The table below lists the maximum zone-centre phonon frequency without LO shift and minimum direct gap of 16 crystals that contain iodine, all calculated with PBE+D3(BJ) in Quantum ESPRESSO.

```
crystal    structure  max. phonon at Γ, no LO shift (cm⁻¹)  minimum direct gap (eV)
SrHI          P4/nmm                                 882.4                    3.133
Pb2I3Br         P3m1                                 130.0                    2.213
In2SbI        P6_3mc                                 181.6                    0.905
Sn2I3Br         P3m1                                 154.1                    1.687
PbI2       CdI2 type                                 110.4                    2.188
Mg2SbI           R3m                                 299.9                    0.367
MgI2       CdI2 type                                 266.8                    3.751
BiSbI3Cl3         P3                                 204.0                    2.205
CdHgI4         P-4m2                                 161.0                    1.429
InSbI3Cl3         P3                                 235.8                    2.036
CdI2           P-3m1                                 146.1                    2.304
Mg2IBr3         P3m1                                 321.9                    3.029
Mg2AsI           R3m                                 348.4                    0.823
MgZnI4          P2/m                                 248.7                    2.379
AlIO            Pmmn                                 704.5                    2.160
SbI3             R-3                                 166.8                    2.018
```

Across these entries, the minimum direct gap does not follow the maximum zone-centre phonon frequency without LO shift in any recognizable way.